### Table of maximum atomic spin moment and density of states near the Fermi level for point defects in crystals that contain strontium

Here are 7 point defects in crystals that contain strontium with their maximum atomic spin moment and density of states near the Fermi level. The values come from PBEsol calculations run in VASP 6.6.1.

\begin{tabular}{lrrrr}
\hline
crystal & crystal structure & defect & max. spin moment of an atom (μB) & DOS within 0.4 eV of the Fermi level (states/eV per atom) \\
\hline
SrLiFeO3 & P2/m & 8.33\% F & 2.4 & 0.298 \\
Sr2Co2O5 & P4/mmm & 10\% N & 2.0 & 0.610 \\
SrRuP2O8 & C2/m & Ge-doped, cell of 36 atoms & 1.6 & 0.233 \\
Sr3CrN3 & P6\_3/m & Fe-doped, cell of 28 atoms & 1.5 & 0.312 \\
SrRuO3 & Imma & K-doped, cell of 30 atoms & 1.2 & 0.558 \\
SrNi4O8 & R-3m & F-doped, cell of 26 atoms & 0.9 & 0.544 \\
Sr2VO4 & I4/mmm & Bi-doped, cell of 35 atoms & 0.7 & 0.267 \\
\hline
\end{tabular}

Within this table, knowing the maximum atomic spin moment doesn't help much in guessing the density of states near the Fermi level. Sr2Co2O5 with 10% N has the highest density of states near the Fermi level in the table at 0.610 states/eV per atom, and Ge-doped SrRuP2O8 the lowest at 0.233 states/eV per atom.